# Volume per atom, density and band gap for a set of crystals that contain selenium

For 9 crystals that contain selenium, the table gives the volume per atom, density and band gap. These are calculated values, obtained with B1WC in VASP 6.6.1. No calculation is behind the mean atomic mass. It is fixed by the composition given in the formula.

```
crystal      structure  volume per atom (Å³)  density (g/cm³)  band gap (eV)  mean atomic mass (u)
InCuSe2          I-42d                  24.0              5.8          0.731                  84.1
Sn4TeSeS6          R3m                  24.5              4.9          1.058                  72.8
MgAg2GeSe4         I-4                  25.1              5.2          1.520                  78.6
Sn2SeS3           R-3m                  23.7              4.8          1.629                  68.8
Mg3ZnTeSe2S       Amm2                  25.6              3.7          1.803                  57.0
ScCuSe2          I-42d                  23.6              4.7          2.126                  66.6
AlAgSe2          I-42d                  23.9              5.1          2.219                  73.2
NaAl2AgSe4         I-4                  24.9              4.2          2.769                  62.6
NaAlSe2          I-42d                  25.6              3.4          3.625                  52.0
```

Sorting the crystals by mean atomic mass gives exactly the same order as sorting them by density, with no exceptions.